### Minimum direct gap and surface energy for a set of films that contain magnesium

We report calculated minimum direct gap and surface energy for 8 films that contain magnesium. Calculations used PBEsol in Quantum ESPRESSO.

\begin{tabular}{lrrrr}
\hline
crystal & crystal structure & film & minimum direct gap (eV) & surface energy (J/m²) \\
\hline
Mg2ZnHgSe4(010) & Cm & 10.5 Å & 1.64 & 0.3 \\
Mg4CdS5(100) & I-4m2 & 8.1 Å & 2.62 & 0.6 \\
Mg3Te2S(11-20) & P3m1 & 10.9 Å & 2.26 & 0.3 \\
Mg2CdO3(010) & Immm & 4.4 Å & 1.76 & 0.8 \\
MgSiO3(001) & C2/m & 5.5 Å & 2.91 & 1.3 \\
MgTaNbO6(100) & P-42\_1m & 4.7 Å & 3.15 & 1.0 \\
MgHg4S5(100) & I-4m2 & 4.1 Å & 1.33 & 0.3 \\
MgZnO2(010) & Pmmn & 6.4 Å & 2.31 & 0.9 \\
\hline
\end{tabular}

A larger minimum direct gap is mostly accompanied by a higher surface energy. Compared with Mg2CdO3(010), Mg4CdS5(100) has a larger minimum direct gap (2.62 eV against 1.76 eV), while its surface energy is lower (0.6 J/m² against 0.8 J/m²). MgTaNbO6(100) has the largest minimum direct gap in the table (3.15 eV), and MgHg4S5(100) has the smallest minimum direct gap (1.33 eV). The 4 crystals that contain oxygen have a mean minimum direct gap of 2.53 eV, against 1.96 eV for the remainder.